# Debye temperature and mean nearest-neighbour distance of crystals of space group C2 that contain oxygen

Table of Debye temperature and mean nearest-neighbour distance, calculated with PBEsol in the unnamed code, covering 9 crystals of space group C2 that contain oxygen.

| crystal | elastic Debye temperature (K) | mean nearest-neighbour distance (Å) |
|---|---|---|
| Si2CO6 | 697.7 | 1.4857 |
| Zr2SnO6 | 173.8 | 1.9432 |
| AlGaP2O8 | 401.5 | 1.5783 |
| Ge2CO6 | 456.6 | 1.5468 |
| Hf2SnO6 | 148.8 | 1.9351 |
| SiC3O8 | 861.8 | 1.3897 |
| LuYSi2O7 | 498.1 | 1.7398 |
| TiSiO4 | 319.3 | 1.6939 |
| Sn2CO6 | 240.7 | 1.6337 |

Where the mean nearest-neighbour distance is larger, the Debye temperature tends to be lower. LuYSi2O7 goes against this: its mean nearest-neighbour distance is larger than that of AlGaP2O8 (1.7398 Å against 1.5783 Å), yet its Debye temperature of 498.1 K is higher than the 401.5 K of AlGaP2O8. Moving one element down its group gives Si2CO6 1.4857 Å, Ge2CO6 1.5468 Å, Sn2CO6 1.6337 Å, a rise in the mean nearest-neighbour distance at every step.